The electron–phonon coupling constant and longitudinal speed of sound of 13 crystals that contain aluminium were calculated with PBEsol, using the unnamed plane-wave code, and are collected in the table.

```
crystal              electron–phonon coupling λ  longitudinal speed of sound (km/s)
Zr3Al3PdIr2 (P-62m)                       0.541                               5.128
TaAlIr2 (P4/mmm)                          0.439                               5.231
Al3Ru3W2 (P-6m2)                          1.046                               5.486
TaAl2Rh (P4/mmm)                          0.430                               5.509
Li2ZnAl (F-43m)                           0.302                               5.831
TaAl5CuW (P4/mmm)                         0.371                               5.969
TiTa3Al2C2 (P3m1)                         0.330                               6.052
Al3Rh (Cu3Au type)                        0.316                               6.353
NbAl2Ru3 (P4/mmm)                         0.218                               6.566
TiAl5Rh (P4/mmm)                          0.374                               7.071
NbAl5 (R-3c)                              0.177                               7.618
Sc2AlSi2 (Immm)                           0.314                               7.752
NbAlC (R3m)                               0.251                               7.973
```

The longitudinal speed of sound ranges from 5.128 km/s for Zr3Al3PdIr2 to 7.973 km/s for NbAlC. The electron–phonon coupling constant tends to fall as the longitudinal speed of sound rises. The tendency does not hold for TiAl5Rh and Li2ZnAl. Although TiAl5Rh has the higher longitudinal speed of sound of the two (7.071 km/s, 5.831 km/s), its electron–phonon coupling constant of 0.374 is larger than the 0.302 of Li2ZnAl. Likewise, Sc2AlSi2 and NbAl2Ru3 do not follow the pattern. Sc2AlSi2 has the higher longitudinal speed of sound, 7.752 km/s against 6.566 km/s. Its electron–phonon coupling constant, however, is larger than the one obtained for NbAl2Ru3: 0.314 compared with 0.218. Averaged over the 3 crystals that contain niobium, the longitudinal speed of sound is 7.386 km/s, against 6.038 km/s for the rest. A similar longitudinal speed of sound need not mean a similar electron–phonon coupling constant: Al3Ru3W2 and TaAl2Rh have longitudinal speeds of sound of 5.486 km/s and 5.509 km/s but electron–phonon coupling constants of 1.046 and 0.430.